Calculations with vdW-DF-cx in SIESTA have given us the mean nearest-neighbour distance and density of 8 crystals that contain calcium, which are set out in the table below. We list the mean atomic mass only for reference, since it follows from the chemical formula and not from the calculations.

```json
[
  {"crystal": "CaPb3", "structure": "Cu3Au type", "mean atomic mass (u)": 165.4, "mean nearest-neighbour distance (Å)": 3.47, "density (g/cm³)": 9.3},
  {"crystal": "CaAuAs", "structure": "P6_3/mmc", "mean atomic mass (u)": 104.0, "mean nearest-neighbour distance (Å)": 2.79, "density (g/cm³)": 7.8},
  {"crystal": "BaCaNb2O6", "structure": "P4mm", "mean atomic mass (u)": 45.9, "mean nearest-neighbour distance (Å)": 2.16, "density (g/cm³)": 5.7},
  {"crystal": "CaSn3O4", "structure": "Cm", "mean atomic mass (u)": 57.5, "mean nearest-neighbour distance (Å)": 2.21, "density (g/cm³)": 5.7},
  {"crystal": "Ca2PdO3", "structure": "Immm", "mean atomic mass (u)": 39.1, "mean nearest-neighbour distance (Å)": 2.09, "density (g/cm³)": 5.0},
  {"crystal": "Ca3ZnO4", "structure": "Pmm2", "mean atomic mass (u)": 31.2, "mean nearest-neighbour distance (Å)": 2.17, "density (g/cm³)": 3.4},
  {"crystal": "CaO2", "structure": "I4/mmm", "mean atomic mass (u)": 24.0, "mean nearest-neighbour distance (Å)": 1.82, "density (g/cm³)": 3.3},
  {"crystal": "CaInH2N", "structure": "P-6m2", "mean atomic mass (u)": 34.2, "mean nearest-neighbour distance (Å)": 2.21, "density (g/cm³)": 2.8}
]
```

The density ranges from 2.8 g/cm³ for CaInH2N up to 9.3 g/cm³ for CaPb3. Looking across the table, the mean atomic mass and the density mostly move together, so that a higher mean atomic mass usually comes with a higher density.

Against this trend, CaInH2N combines a higher mean atomic mass than Ca3ZnO4 (34.2 u versus 31.2 u) with a density that is lower (2.8 g/cm³ versus 3.4 g/cm³). That CaInH2N is less dense than Ca3ZnO4 even though its atoms are heavier follows from the volume per atom, 19.97 Å³ for CaInH2N against 15.11 Å³ for Ca3ZnO4. With density given by mass over volume per atom, the larger volume of CaInH2N settles the comparison. On average, the density is 4.6 g/cm³ among the 5 crystals that contain oxygen, compared with 6.6 g/cm³ among the rest of the table.